Table of density and volume per atom for crystals of space group P4/mmm

We look at 15 crystals of space group P4/mmm in this table. The density and volume per atom were calculated with PBE, using the unnamed code. The mean atomic mass is not a calculated result. It follows from the formula.

```
crystal    mean atomic mass (u)  density (g/cm³)  volume per atom (Å³)
Bi4C                        170             9.98                 28.21
Ta2F                        127            11.93                 17.68
GaBiTe2Se                   123             6.31                 32.25
TaMo4                       113            10.07                 18.63
WMo5                        111            11.59                 15.85
Ga2BSb3                      86             5.75                 24.82
ZnCd3SO                      75             5.40                 23.10
Ru2SiGe3                     75             6.28                 19.75
GaCuSe2                      73             6.45                 18.75
La2SiF2                      69             3.34                 34.21
Y2TaN3                       67             5.18                 21.41
BeCd2S2                      60             5.10                 19.41
RbAl2                        46             1.77                 43.63
Mg3ZnO4                      25             4.30                  9.77
Li4SiN                       12             1.44                 13.44
```

In most cases a higher density goes with a higher mean atomic mass. Compare GaCuSe2 with Ga2BSb3. The density is 6.45 g/cm³ for GaCuSe2 and 5.75 g/cm³ for Ga2BSb3. By the tendency, you would expect the opposite of what we find: the mean atomic mass of GaCuSe2 is lower, 73 u against 86 u. Although Ga2BSb3 has the heavier atoms, GaCuSe2 is denser. What decides it is the volume per atom, 24.82 Å³ in Ga2BSb3 against 18.75 Å³ in GaCuSe2. WMo5 against Bi4C breaks the tendency too. The density is 11.59 g/cm³ for WMo5 and 9.98 g/cm³ for Bi4C, so WMo5 has the higher density. Even so, WMo5 has the lower mean atomic mass, with 111 u against 170 u. Look at the volume per atom: 28.21 Å³ for Bi4C and 15.85 Å³ for WMo5. The atoms of Bi4C are heavier, but they are spread over more room. Since density is mean atomic mass divided by volume per atom, Bi4C comes out less dense. Among the crystals that contain tantalum, 3 in all, the mean density is 9.06 g/cm³. Among the others it is 5.64 g/cm³.